Table of density and volume per atom for crystals of two elements

The table lists the density and volume per atom of 15 crystals of two elements, calculated with PBEsol in VASP.

| crystal | density (g/cm³) | volume per atom (Å³) |
|---|---|---|
| Si5Pb3 (Amm2) | 5.96 | 26.5 |
| TeSe (Cmcm) | 6.54 | 26.2 |
| MgSe2 (P6_3/mmc) | 4.11 | 24.5 |
| Sn3C (P3m1) | 6.63 | 23.1 |
| NbP (zinc blende) | 4.88 | 21.1 |
| LiBr (CsCl type) | 3.47 | 20.8 |
| Sn2O (CdI2 type) | 7.45 | 18.8 |
| MgAg (P3m1) | 5.96 | 18.4 |
| Ta4Nb (I4/m) | 15.37 | 17.6 |
| Ir2W (cubic Laves) | 20.65 | 15.2 |
| V2W3 (C2/m) | 14.83 | 14.6 |
| Ni3Ru5 (Pmm2) | 11.43 | 12.4 |
| NiCu (Pmma) | 9.38 | 10.8 |
| CrFe (CsCl type) | 8.28 | 10.8 |
| NbN (I4_1md) | 8.33 | 10.7 |

On the whole, the density and the volume per atom moved in opposite directions: crystals whose density was higher mostly had a smaller volume per atom. An exception was Ir2W, whose density of 20.65 g/cm³ exceeded the 8.33 g/cm³ of NbN, while its volume per atom of 15.2 Å³ was larger than the 10.7 Å³ of NbN.

Despite taking up more volume per atom, Ir2W is denser than NbN. Its atoms weigh 189.4 u on average, compared with 53.5 u for NbN, and this accounts for the difference. Of the crystals in the table, Si5Pb3 had the largest volume per atom (26.5 Å³) and NbN the smallest volume per atom (10.7 Å³).